# Films with (10-10) faces that contain nitrogen compared by mean nearest-neighbour distance and surface energy

This table holds calculated values of mean nearest-neighbour distance and surface energy for 7 films with (10-10) faces that contain nitrogen. The calculations used PET-OMat-S and were run in UPET.

```
crystal            crystal structure    film  mean nearest-neighbour distance (Å)  surface energy (J/m²)
Ta2N(10-10)                CdI2 type   5.4 Å                               2.1033                    2.7
Zr2HfN3(10-10)                 P-3m1   5.5 Å                               2.0944                    2.3
Re2N(10-10)                 P6_3/mmc   4.9 Å                               2.0918                    1.8
Hf2TiCN2(10-10)                P-3m1   8.3 Å                               2.0853                    2.6
CrMoN2(10-10)               P6_3/mmc   7.2 Å                               2.0211                    1.8
Li3N(10-10)                   P6/mmm  12.5 Å                               2.0160                    0.5
Sc2Al3InN6(10-10)               P31m   4.9 Å                               1.9098                    1.5
```

In most pairs of crystals, the one with the higher surface energy also has the larger mean nearest-neighbour distance. Hf2TiCN2(10-10) and Zr2HfN3(10-10) go against this tendency. Hf2TiCN2(10-10) has the higher surface energy (2.6 J/m² against 2.3 J/m²), yet its mean nearest-neighbour distance, 2.0853 Å, is smaller than that of Zr2HfN3(10-10), 2.0944 Å. At the top of the mean nearest-neighbour distance range stands Ta2N(10-10) with 2.1033 Å. At the bottom stands Sc2Al3InN6(10-10) with 1.9098 Å.